# Results for point defects in crystals that contain aluminium: distance to the site's neighbours, change in volume per atom and substitution energy

Calculations with PET-MAD-S 1.6 in UPET 0.3.1 yield the distance to the site's neighbours, change in volume per atom and substitution energy for 7 point defects in crystals that contain aluminium. These values make up the table.

```
crystal	crystal structure	defect	mean distance to neighbours (Å)	change in volume (%)	substitution energy (eV)
AlB2	P6/mmm	P-doped, cell of 72 atoms	1.85	2.0	2.62
Zr2Al4C5	R-3m	B-doped, cell of 33 atoms	2.07	1.1	2.47
AlGaIn2N4	I-4	As-doped, cell of 32 atoms	1.90	-1.9	2.26
Al4CuPt3	R3	Ge-doped, cell of 32 atoms	2.62	0.5	1.89
Al3Ni2	P-3m1	Pb-doped, cell of 30 atoms	2.79	2.3	1.83
ZnAl4Pd	I422	Sn-doped, cell of 24 atoms	2.78	3.7	1.41
ZnAl4Ni	I422	Ag-doped, cell of 24 atoms	2.59	1.7	0.59
```

Among these crystals, Pb-doped Al3Ni2 reaches the largest distance to the site's neighbours. The crystal with the smallest distance to the site's neighbours is P-doped AlB2. On the whole, the crystals with the larger distance to the site's neighbours are those with the lower substitution energy. The tendency does not hold for Pb-doped Al3Ni2 and Ag-doped ZnAl4Ni. Although the distance to the site's neighbours is larger for Pb-doped Al3Ni2, at 2.79 Å compared with 2.59 Å, its substitution energy of 1.83 eV is higher than the 0.59 eV of Ag-doped ZnAl4Ni. The distance to the site's neighbours hardly separates Ge-doped Al4CuPt3 (2.62 Å) from Ag-doped ZnAl4Ni (2.59 Å). The substitution energy does, with 1.89 eV against 0.59 eV. The defect energies are for neutral defects. They assume that atoms are exchanged with the pure elements.